Degree of spin polarisation near the Fermi level, maximum atomic spin moment and formation energy across crystals of space group P4/mmm

Degree of spin polarisation near the Fermi level, maximum atomic spin moment and formation energy, calculated with PBE in CP2K, for 8 crystals of space group P4/mmm. Values are below.

| crystal | degree of spin polarisation (%) | max. spin moment of an atom (μB) | formation energy (eV/atom) |
|---|---|---|---|
| Fe2Co2NiPt | 64.7 | 2.9 | −0.056 |
| VWN2 | 15.7 | 1.3 | −0.486 |
| RuSnPb2O6 | 12.3 | 1.1 | −1.032 |
| Mn2PdIr | 51.1 | 4.1 | −0.232 |
| Mn2ZnCdO4 | 84.2 | 4.9 | −1.244 |
| MnPd | 32.3 | 4.3 | −0.384 |
| AgPtRu4 | 11.8 | 0.7 | 1.303 |
| CdCoO2 | 98.6 | 2.7 | −0.593 |

Mn2ZnCdO4 has the largest maximum atomic spin moment in the table, 4.9 μB. AgPtRu4 has the smallest, 0.7 μB. Maximum atomic spin moment and degree of spin polarisation near the Fermi level tend to rise together here. There are exceptions. MnPd is an exception with respect to CdCoO2. Its maximum atomic spin moment is larger (4.3 μB against 2.7 μB), but its degree of spin polarisation near the Fermi level is lower (32.3 % against 98.6 %). Split the table. The 3 crystals that contain manganese have a mean maximum atomic spin moment of 4.4 μB. The remaining ones have 1.7 μB. The calculations say nothing about whether each crystal can be made. Some of them exist only on paper.